Crystals of space group Immm that contain nitrogen: lattice parameter a, lattice parameter b and bulk modulus

This table holds lattice parameter a, lattice parameter b and bulk modulus of 8 crystals of space group Immm that contain nitrogen. Each value is a PET-OMAD-S result from UPET 0.3.1.

```
crystal     a (Å)   b (Å)  bulk modulus (GPa)
Nb5C2N3      3.11  4.3861              290.58
Zr2Ti2NbN5   3.10  4.4027              258.08
Ti2Nb3CN4    3.04  4.3088              279.08
YSc4N5       3.21  4.5653              192.73
Zr2TiN3      3.14  4.4641              241.51
YIn2N3       3.34  4.7975              162.19
YSc2In2N5    3.28  4.6807              179.52
Sc2HfN3      3.16  4.4625              211.37
```

The bulk modulus ranges from 162.19 GPa for YIn2N3 to 290.58 GPa for Nb5C2N3. Sorting by bulk modulus brings out an inverse trend. A higher bulk modulus generally means a smaller lattice parameter b. Nb5C2N3 and Ti2Nb3CN4 go against this. Nb5C2N3 has the higher bulk modulus (290.58 GPa against 279.08 GPa), yet its lattice parameter b is larger: 4.3861 Å against 4.3088 Å.